This table collects calculated formation energy and mean nearest-neighbour distance for 11 crystals that contain carbon, obtained with rVV10 in the unnamed code.

```
crystal      structure  formation energy (eV/atom)  mean nearest-neighbour distance (Å)
CO2               R-3c                       -1.44                               1.1720
H5C4SNO4           P-1                       -0.53                               1.2168
PH5C4SO4           P-1                       -0.45                               1.2669
AsH5C4SO4          P-1                       -0.43                               1.2821
H3C4S2NO           P-1                       -0.22                               1.3052
H3Se2C4NO          P-1                       -0.10                               1.3339
H8SeC9          P2_1/c                       -0.07                               1.2077
Te2H3C4NO          P-1                       -0.01                               1.3785
CS2               R-3c                        0.14                               1.5640
Si3Ge2Sn3C4       P3m1                        0.47                               2.0949
Te2C              R-3c                        1.09                               1.9304
```

The mean nearest-neighbour distance and the formation energy tend to rise together: a larger mean nearest-neighbour distance usually goes with a higher formation energy. Compared with H8SeC9, AsH5C4SO4 has a larger mean nearest-neighbour distance (1.2821 Å against 1.2077 Å) but a lower formation energy (-0.43 eV/atom against -0.07 eV/atom), which runs against the trend. The mean nearest-neighbour distance ranges from 1.1720 Å for CO2 to 2.0949 Å for Si3Ge2Sn3C4.